Crystals of space group I4/mcm that contain oxygen and their calculated density and volume per atom

Below are the density and volume per atom of 9 crystals of space group I4/mcm that contain oxygen. They were calculated with PET-OMat-S. The program was UPET. The mean atomic mass is not a result of the calculations. It follows from the formula of each crystal.

| crystal | mean atomic mass (u) | density (g/cm³) | volume per atom (Å³) |
|---|---|---|---|
| CaMnO3 | 28.6 | 4.4 | 10.83 |
| SrMnO3 | 38.1 | 5.4 | 11.66 |
| MnCdO3 | 43.1 | 6.6 | 10.87 |
| GaInO3 | 46.5 | 6.8 | 11.30 |
| SrRuO3 | 47.3 | 6.3 | 12.42 |
| BaZrO3 | 55.3 | 6.0 | 15.19 |
| Ba3GeO5 | 62.7 | 5.8 | 18.05 |
| SrTaNO2 | 62.9 | 7.9 | 13.26 |
| PbZrO3 | 69.3 | 8.0 | 14.43 |

The volume per atom ranges from 10.83 Å³ for CaMnO3 to 18.05 Å³ for Ba3GeO5. The table shows a tendency. The mean atomic mass mostly grows with the volume per atom. Compare BaZrO3 with SrTaNO2. The volume per atom is larger for BaZrO3 (15.19 Å³ against 13.26 Å³). The mean atomic mass is lower for BaZrO3 (55.3 u against 62.9 u). This runs against the tendency. The tendency also fails for Ba3GeO5 and PbZrO3. Here Ba3GeO5 has a larger volume per atom (18.05 Å³ versus 14.43 Å³). Its mean atomic mass, however, is lower (62.7 u versus 69.3 u). 3 crystals in the table contain manganese. Their mean volume per atom is 11.12 Å³. The mean for the other crystals is 14.11 Å³.